## Minimum direct gap, density and volume per atom for a set of crystals that contain nitrogen

The table below lists the minimum direct gap, density and volume per atom of 9 crystals that contain nitrogen, calculated with LAK in VASP. The mean atomic mass is given by the formula alone, so it is not a calculated result.

| crystal | structure | minimum direct gap (eV) | density (g/cm³) | mean atomic mass (u) | volume per atom (Å³) |
|---|---|---|---|---|---|
| Al6AsN5 | P31m | 3.79 | 3.53 | 25.6 | 12.016 |
| GaAl3N4 | P-4m2 | 4.30 | 3.97 | 25.8 | 10.797 |
| Ga2InN3 | Imm2 | 1.24 | 6.24 | 49.4 | 13.131 |
| Zn6WTeN8 | Pm | 2.02 | 6.56 | 51.0 | 12.906 |
| LuN | rock salt | 1.49 | 11.62 | 94.5 | 13.501 |
| Sc2InN3 | P-3m1 | 2.67 | 5.63 | 41.1 | 12.123 |
| LaTiNO2 | Pmma | 1.29 | 6.10 | 46.6 | 12.670 |
| ScGaN2 | P4/mmm | 0.81 | 5.47 | 35.7 | 10.820 |
| BC2N | Pmm2 | 2.51 | 3.40 | 12.2 | 5.960 |

The lowest density belongs to BC2N, at 3.40 g/cm³. The highest belongs to LuN, at 11.62 g/cm³. There is no exception here: the crystals follow the same order in mean atomic mass as in density.